# Defect formation energy and gap between filled and empty levels of oxygen vacancies

The defect formation energy and gap between filled and empty levels given here for 14 oxygen vacancies are calculated values, obtained with PBE in VASP 6.6.1.

| crystal | crystal structure | defect | defect formation energy (eV) | gap between filled and empty levels (eV) |
|---|---|---|---|---|
| Si3GeO8 | C2/m | O vacancy (site 1 of 3), cell of 35 atoms | 4.945 | 3.22 |
| ZrHfGe2O8 | I-4 | O vacancy (site 2 of 2), cell of 23 atoms | 3.823 | 2.63 |
| MgZnH4O4 | – | O vacancy (2-fold site), sheet, cell of 19 atoms | 3.514 | 2.48 |
| La4Ti5Te3O24 | P1 | O vacancy (site 22 of 24), cell of 35 atoms | 2.096 | 2.19 |
| MgZn2O3 | Cm | O vacancy (site 4 of 6), cell of 35 atoms | 3.716 | 1.89 |
| YTaSi2O8 | I-4m2 | O vacancy (site 2 of 2), cell of 35 atoms | 5.180 | 1.57 |
| Li2Al3AgO6 | C2/m | O vacancy (site 3 of 3), cell of 35 atoms | 6.537 | 1.46 |
| SnO2 | P4_2/nmc | O vacancy, cell of 23 atoms | 0.526 | 1.07 |
| YTaO4 | P2/c | O vacancy (3-fold site), cell of 23 atoms | 6.518 | 1.07 |
| LiAg3O2 | Ibam | O vacancy, cell of 23 atoms | 1.720 | 0.63 |
| Ti2N2O | Cmc2_1 | O vacancy, cell of 29 atoms | 6.044 | 0.26 |
| CaPtO3 | Cmcm | O vacancy (4-fold site), cell of 29 atoms | 2.664 | 0.21 |
| Ta3VO10 | Amm2 | O vacancy (site 5 of 6), cell of 27 atoms | 4.522 | 0.00 |
| SrTiO3 | P4mm | O vacancy (4-fold site), cell of 39 atoms | 5.065 | 0.00 |

In the present data, the defect formation energy and the gap between filled and empty levels are not related in any evident way. Defect energies are stated for neutral defects, with atoms exchanged with the pure elements.